# Table of crystals of space group R-3m with their mean nearest-neighbour distance and density of states near the Fermi level

Below you'll find mean nearest-neighbour distance and density of states near the Fermi level for 8 crystals of space group R-3m. These are calculated values (r2SCAN, run in VASP 6.6.1).

| crystal | mean nearest-neighbour distance (Å) | DOS within 0.2 eV of the Fermi level (states/eV per atom) |
|---|---|---|
| ThPb | 3.469 | 0.753 |
| HfW | 2.959 | 1.266 |
| PdPt | 2.766 | 1.772 |
| AgAu3Se2 | 2.719 | 0.456 |
| Al3Rh | 2.603 | 0.432 |
| Rh3Si2Se2 | 2.443 | 0.415 |
| AlHgO2 | 2.145 | 0.360 |
| Ta2WB6 | 1.957 | 0.344 |

At the top end for density of states near the Fermi level is PdPt with 1.772 states/eV per atom. At the bottom is Ta2WB6 with 0.344 states/eV per atom. Crystals with a higher density of states near the Fermi level mostly have a larger mean nearest-neighbour distance as well, though not in every case. It doesn't hold for PdPt and ThPb. With 1.772 states/eV per atom against 0.753 states/eV per atom, PdPt has the higher density of states near the Fermi level of the two, yet its mean nearest-neighbour distance (2.766 Å) is smaller than that of ThPb (3.469 Å).